**Computed electron affinity and band gap in films that contain antimony**

The table below lists the electron affinity and band gap of 10 films that contain antimony, which I calculated with r2SCAN in VASP. All structures had been relaxed with PBE first, and the calculations here were done on those.

| crystal | crystal structure | film | electron affinity (eV) | band gap (eV) |
|---|---|---|---|---|
| Ba2AgSb(110) | Heusler | 14.8 Å | 2.563 | 0.45 |
| CaZn2Sb2(10-11) | P-3m1 | 3.5 Å | 3.449 | 1.02 |
| GaInSb2(11-20) | R3m | 9.1 Å | 3.960 | 0.84 |
| AlGaSbAs(11-20) | P3m1 | 8.4 Å | 3.972 | 1.28 |
| In3SbAsP(100) | Imm2 | 11.1 Å | 4.177 | 0.70 |
| InSb(110) | zinc blende | 7.0 Å | 4.299 | 0.51 |
| BiSbSe3(100) | Pnma | 11.6 Å | 4.333 | 1.20 |
| Al3Sb2P(100) | I-4m2 | 10.6 Å | 4.407 | 0.65 |
| In2SbP(110) | – | 9 Å, P at the surface | 4.413 | 0.66 |
| GaInSbP(11-20) | P3m1 | 6.4 Å | 4.589 | 0.51 |

The smallest electron affinity belonged to Ba2AgSb(110) (2.563 eV) and the largest electron affinity to GaInSbP(11-20) (4.589 eV). In this table the band gap and the electron affinity showed no clear relation. For the 4 crystals that contain phosphorus, the electron affinity averaged 4.396 eV, compared with 3.763 eV for the remaining ones.